For 10 crystals of three elements, we calculated the mean nearest-neighbour distance and density using r2SCAN as implemented in the unnamed plane-wave code, and the results are collected here. Unlike the other columns, the mean atomic mass follows from the composition.

| crystal | mean atomic mass (u) | mean nearest-neighbour distance (Å) | density (g/cm³) |
|---|---|---|---|
| La2CuAu (P4/mmm) | 134.6 | 3.195 | 8.7 |
| NbWMo (P3m1) | 124.2 | 2.762 | 12.6 |
| Hf3W3C5 (Cm) | 104.3 | 2.124 | 14.2 |
| HoRu2Ge2 (I4/mmm) | 102.5 | 2.587 | 9.6 |
| PtSiGe (half-Heusler) | 98.6 | 2.543 | 9.7 |
| HfSnO4 (Pmmn) | 60.2 | 2.035 | 8.9 |
| Ti2CdSi (P4/mmm) | 59.1 | 2.843 | 6.0 |
| SrZnO2 (Cmcm) | 46.2 | 2.119 | 5.6 |
| Si3Ge3N8 (Pm) | 29.6 | 1.758 | 4.3 |
| K2CO3 (P2_1/c) | 23.0 | 1.769 | 2.5 |

Crystals with a higher density tend to have a higher mean atomic mass as well. For PtSiGe and La2CuAu the pattern is reversed: PtSiGe leads in density (9.7 g/cm³ against 8.7 g/cm³), yet its mean atomic mass is lower (98.6 u against 134.6 u). What makes La2CuAu less dense than PtSiGe, even with heavier atoms, is the volume per atom, 25.6 Å³ compared with 16.9 Å³. The 3 crystals that contain oxygen have a mean density of 5.7 g/cm³, compared with 9.3 g/cm³ for the rest. In this set, the density spans 2.5 g/cm³ (K2CO3) to 14.2 g/cm³ (Hf3W3C5).